For this exercise I calculated the shear modulus, Debye temperature and mean nearest-neighbour distance of 12 crystals of space group Pm that contain antimony with LDA, running CP2K, and collected the results in the table below.

\begin{tabular}{lrrr}
\hline
crystal & shear modulus (GPa) & elastic Debye temperature (K) & mean nearest-neighbour distance (Å) \\
\hline
Al2GaInSb2As2 & 33.0 & 286.6 & 2.512 \\
Al2GaInSb4 & 29.4 & 257.1 & 2.651 \\
AlGa2InSb4 & 30.4 & 253.6 & 2.645 \\
Al3GaSb2As2 & 36.3 & 321.0 & 2.491 \\
Al3GaSb4 & 32.1 & 284.3 & 2.632 \\
Al2Ga2SbP3 & 46.5 & 409.0 & 2.379 \\
Al2Ga2SbAs3 & 41.0 & 338.8 & 2.459 \\
SbAs3 & 31.8 & 262.0 & 2.567 \\
SbP3 & 30.6 & 319.5 & 2.357 \\
Al2In2SbP3 & 33.8 & 322.8 & 2.454 \\
CdCoSb2S2 & 35.6 & 285.1 & 2.396 \\
Bi3Sb & 20.5 & 152.8 & 2.987 \\
\hline
\end{tabular}

The largest mean nearest-neighbour distance in the table belongs to Bi3Sb (2.987 Å), the smallest to SbP3 (2.357 Å). I see a tendency for Debye temperature and mean nearest-neighbour distance to move in opposite directions, with some exceptions. Not every pair fits. The mean nearest-neighbour distance of Al3GaSb2As2 is larger than that of CdCoSb2S2 (2.491 Å against 2.396 Å), although the Debye temperature of Al3GaSb2As2 is higher (321.0 K against 285.1 K).